**Crystals that contain phosphorus, calculated minimum direct gaps**

This memo covers 17 crystals that contain phosphorus. Their minimum direct gaps were calculated with VASP 6.6.1 using G0W0@PBE, and the results are tabulated below. Before these calculations, all structures had been relaxed using PBEsol. The mean atomic mass is not a calculated result: it follows directly from the chemical formula.

| crystal | structure | minimum direct gap (eV) | mean atomic mass (u) |
|---|---|---|---|
| NaLi5P2 | P3m1 | 2.53 | 15 |
| Mg3PH3 | Pm-3m | 3.78 | 15 |
| NaPF6 | R-3 | 12.53 | 21 |
| CaBe2P2 | P-3m1 | 2.51 | 24 |
| AlBP2 | P-4m2 | 1.47 | 25 |
| Na3P | P6_3/mmc | 1.01 | 25 |
| Al4AsP3 | I-42m | 2.25 | 34 |
| GaAlP2 | P3m1 | 2.52 | 40 |
| Al5InAs4P2 | Pmm2 | 1.96 | 51 |
| Ga3InP4 | P-4m2 | 1.99 | 56 |
| Ga3AsP2 | I-4m2 | 2.16 | 58 |
| Ga2InP3 | Imm2 | 2.07 | 58 |
| AlGa2As2P | I-4m2 | 2.10 | 58 |
| AlIn3P4 | P3m1 | 1.76 | 62 |
| AlIn3AsP3 | P3m1 | 1.23 | 67 |
| AlIn3As2P2 | Cm | 1.26 | 73 |
| In3AsP2 | I-4m2 | 0.79 | 80 |

At the top of the range for minimum direct gap is NaPF6, with 12.53 eV. At the bottom is In3AsP2, with 0.79 eV. There is a general tendency for the minimum direct gap to be smaller where the mean atomic mass is higher. Compare Ga3AsP2 with Na3P: mean atomic mass 58 u against 25 u, minimum direct gap 2.16 eV against 1.01 eV. Here the higher mean atomic mass comes with a larger minimum direct gap, contrary to the tendency. Averaged over the 3 crystals that contain sodium, the minimum direct gap is 5.36 eV. For the others the mean is 1.99 eV.